This table records the bulk modulus, Debye temperature and formation energy obtained for 6 crystals that contain vanadium. All values were calculated with PBEsol in VASP 6.6.1.

| crystal | structure | bulk modulus (GPa) | elastic Debye temperature (K) | formation energy (eV/atom) |
|---|---|---|---|---|
| TaV3 | Fm-3m | 197.14 | 281 | 0.046 |
| VPd2 | Immm | 222.65 | 410 | -0.305 |
| Ta2NbVC2 | P3m1 | 250.70 | 465 | -0.560 |
| Nb2V2Si4As3P | I4mm | 168.02 | 569 | -0.607 |
| Ta2VB6 | R-3m | 310.13 | 748 | -0.722 |
| Hf2VB6 | R-3m | 269.10 | 781 | -0.926 |

Ranking the entries by formation energy gave the opposite sequence to ranking them by Debye temperature, in every position.